For 9 crystals of three elements I calculated the density, minimum optical phonon frequency, elastic constant C44 and elastic constant C12 with PET-MAD-S 1.6, using UPET 0.3.1. The results are in the table below.

```
crystal,structure,density (g/cm³),min. optical phonon at Γ (cm⁻¹),C44 (GPa),C12 (GPa)
CsAgF2,P4/mmm,5.5,-182,5.4,45.2
NaAg3I4,P-43m,4.7,25,5.5,21.4
Rb3BrCl2,P-6m2,3.0,39,6.7,15.1
VGe2B,P3m1,5.7,145,19.8,70.7
Mg3ZnSe4,R-3m,4.7,47,34.9,45.7
CdPb2S3,P-3m1,7.1,30,35.6,47.4
Y2InN3,I4/mmm,6.6,99,110.0,62.7
Ti3SiB2,P6_3/mmc,4.1,97,132.6,105.6
Ta2NbN3,P-6,12.0,164,181.5,214.0
```

Where the elastic constant C12 is higher, the minimum optical phonon frequency is usually higher too. One exception is CsAgF2: its elastic constant C12 is higher than that of Rb3BrCl2 (45.2 GPa against 15.1 GPa), yet its minimum optical phonon frequency is lower (-182 cm⁻¹ against 39 cm⁻¹). Minimum optical phonon frequency ranges from -182 cm⁻¹ for CsAgF2 up to 164 cm⁻¹ for Ta2NbN3. I list imaginary phonon frequencies as negative numbers in the table. Any negative entry therefore means the structure is not stable as given.